### Calculated volume per atom, density of states near the Fermi level, basal-plane Drude plasma energy and c-axis product of resistivity and mean free path for crystals of three elements

Below are the volume per atom, density of states near the Fermi level, basal-plane Drude plasma energy and c-axis product of resistivity and mean free path of 6 crystals of three elements. Each value was computed with r2SCAN in the unnamed code.

```
crystal	structure	volume per atom (Å³)	DOS within 0.2 eV of the Fermi level (states/eV per atom)	basal-plane Drude plasma energy (eV)	c-axis product of resistivity and mean free path (×10⁻¹⁶ Ω m²)
Ti2CuW	P4/mmm	15.170	0.9	4.904	10.6
LaRh2Si2	I4/mmm	17.615	0.5	3.451	11.1
NiCuSn2	P-3m1	17.715	0.4	7.654	12.2
TaAl3Ru2	P4mm	14.389	0.3	3.265	46.2
CuAuSn2	P-3m1	20.639	0.3	8.282	11.9
HfMoSi4	P4/mmm	14.580	0.3	5.579	29.8
```

CuAuSn2 has the largest volume per atom in the table (20.639 Å³). The smallest volume per atom is found for TaAl3Ru2 (14.389 Å³). Sorted by volume per atom, the crystals fall roughly into the same order by basal-plane Drude plasma energy. A larger volume per atom usually comes with a higher basal-plane Drude plasma energy. Compare LaRh2Si2 (volume per atom 17.615 Å³, basal-plane Drude plasma energy 3.451 eV) with HfMoSi4 (volume per atom 14.580 Å³, basal-plane Drude plasma energy 5.579 eV). The volume per atom is larger for LaRh2Si2, but the basal-plane Drude plasma energy is lower, contrary to the tendency. The mean volume per atom is 17.841 Å³ for the 3 crystals that contain copper and 15.528 Å³ for all others. With volumes per atom of 14.389 Å³ and 14.580 Å³, TaAl3Ru2 and HfMoSi4 are almost equal in volume per atom. Their basal-plane Drude plasma energies, 3.265 eV and 5.579 eV, are not.